**Calculated formation energy and mean nearest-neighbour distance for crystals that contain gallium**

For 15 crystals that contain gallium, the formation energy and mean nearest-neighbour distance given here come from PET-OMat-S+D3(BJ) calculations run in UPET. The mean atomic mass needs no calculation of the crystal and is derived from the formula alone.

| crystal | structure | formation energy (eV/atom) | mean atomic mass (u) | mean nearest-neighbour distance (Å) |
|---|---|---|---|---|
| GaIn3Te4 | P3m1 | -0.28 | 115.6 | 2.76 |
| GaIn2Sb3 | Cc | -0.04 | 110.8 | 2.71 |
| Ga5BiSb4 | R3m | -0.04 | 104.5 | 2.66 |
| Al3Ga2InSb6 | C2 | -0.06 | 88.8 | 2.67 |
| Sc2Al2GaSb5 | Cm | -0.14 | 82.2 | 2.69 |
| Ga3InSe4 | P3m1 | -0.52 | 80.0 | 2.52 |
| Ga4TeSe2S | P3m1 | -0.50 | 74.6 | 2.47 |
| Ga4TeSe2S | R3m | -0.50 | 74.6 | 2.47 |
| Ga3AlAs4 | Pc | -0.32 | 67.0 | 2.46 |
| GaIn2N3 | P3m1 | -0.17 | 56.9 | 2.06 |
| GaInN2 | R3m | -0.26 | 53.1 | 2.00 |
| Ga2InN3 | P-3m1 | -0.04 | 49.4 | 2.17 |
| AlGa2P3 | Cm | -0.46 | 43.2 | 2.36 |
| AlGa2N3 | P3m1 | -0.92 | 34.7 | 1.92 |
| Sc5GaN6 | P4/mmm | -1.79 | 31.5 | 2.19 |

The mean atomic mass tends to follow the mean nearest-neighbour distance: a larger mean nearest-neighbour distance usually comes with a higher mean atomic mass. The tendency does not hold for AlGa2P3 and GaIn2N3. With a larger mean nearest-neighbour distance (2.36 Å against 2.06 Å), AlGa2P3 still has a lower mean atomic mass (43.2 u against 56.9 u). Among these crystals, the largest mean nearest-neighbour distance belongs to GaIn3Te4 and the smallest mean nearest-neighbour distance to AlGa2N3.